Gallium vacancies compared by maximum shift of a host atom, outward shift of the neighbours and maximum gap near the Fermi level

Using VASP and r2SCAN, the maximum shift of a host atom, outward shift of the neighbours and maximum gap near the Fermi level were calculated for 9 gallium vacancies, as listed in the table below.

\begin{tabular}{lrrrrr}
\hline
crystal & crystal structure & defect & max. shift of a host atom (Å) & mean outward shift of neighbours (Å) & max. gap near the Fermi level (eV) \\
\hline
GaPbBO4 & Pnma & Ga vacancy, cell of 27 atoms & 0.42 & 0.09 & 2.78 \\
AlGa2Sb3 & P3m1 & Ga vacancy (site 1 of 2), cell of 23 atoms & 0.26 & -0.22 & 0.48 \\
AlGa4InP6 & P3m1 & Ga vacancy (site 2 of 4), cell of 35 atoms & 0.11 & -0.06 & 1.15 \\
ScGaN2 & Imma & Ga vacancy (site 1 of 2), cell of 31 atoms & 0.26 & 0.11 & 1.31 \\
Ga7Te10 & R32 & Ga vacancy (site 3 of 3), cell of 33 atoms & 1.26 & -0.12 & 1.21 \\
MgScGaO4 & Imma & Ga vacancy, cell of 27 atoms & 0.32 & 0.28 & 3.00 \\
GaInAsP & Pm & Ga vacancy (site 3 of 3), cell of 23 atoms & 0.30 & -0.10 & 0.69 \\
CsGaS2 & C2/c & Ga vacancy, cell of 31 atoms & 1.04 & -0.08 & 2.15 \\
AlGa2As3 & Cmc2\_1 & Ga vacancy (site 1 of 2), cell of 23 atoms & 0.18 & -0.10 & 1.07 \\
\hline
\end{tabular}

- The maximum gap near the Fermi level mostly rises along with the outward shift of the neighbours.
- It does not hold for the Ga vacancy in GaInAsP and the Ga vacancy in Ga7Te10. Here the crystal with the larger outward shift of the neighbours, the Ga vacancy in GaInAsP (-0.10 Å against -0.12 Å), is also the one whose maximum gap near the Fermi level is smaller (0.69 eV against 1.21 eV).
- Splitting the table helps here: 3 crystals contain aluminium, with a mean outward shift of the neighbours of -0.13 Å, against 0.03 Å for the others.
- Looking at the outward shift of the neighbours, the Ga vacancy in AlGa2Sb3 is at the low end of the table with -0.22 Å and the Ga vacancy in MgScGaO4 at the high end with 0.28 Å.